### Table of defect formation energy and maximum gap near the Fermi level for point defects in crystals that contain tungsten

The table lists defect formation energy and maximum gap near the Fermi level for 8 point defects in crystals that contain tungsten, all calculated at the PBE+D3(BJ) level with VASP 6.6.1.

```
crystal     crystal structure                                             defect  defect formation energy (eV)  max. gap near the Fermi level (eV)
WMoSe4                  P-6m2                 Mo-on-W antisite, cell of 24 atoms                        −0.388                                 0.8
W4Se7S                   P3m1                   H interstitial, cell of 37 atoms                         1.163                                 0.2
W3MoS8                  P-6m2   Mo-on-W antisite (site 1 of 2), cell of 48 atoms                        −0.201                                 0.8
W4Se3S5                  P3m1         Se vacancy (site 2 of 3), cell of 35 atoms                         2.795                                 0.5
W2TeS3                   P3m1                  Cu interstitial, cell of 25 atoms                         2.110                                 0.3
W2SeS3                   P3m1                   O interstitial, cell of 37 atoms                         0.891                                 0.4
WMo3Te2Se6               P3m1   W-on-Mo antisite (site 1 of 3), cell of 36 atoms                         0.484                                 0.4
WMoSe2S2                 P3m1  W-on-Mo antisite (next to 6 Se), cell of 36 atoms                         0.364                                 0.7
```

The 4 crystals that contain molybdenum have a mean maximum gap near the Fermi level of 0.7 eV. The others average 0.3 eV. The maximum gap near the Fermi level mostly runs against the defect formation energy here, with some exceptions. Not every pair fits. The Se vacancy in W4Se3S5 has 2.795 eV for the defect formation energy and the H interstitial in W4Se7S has 1.163 eV, but the maximum gap near the Fermi level of the Se vacancy in W4Se3S5 (0.5 eV) is larger than that of the H interstitial in W4Se7S (0.2 eV). The defects are neutral. Their energies are for atoms exchanged with the pure elements.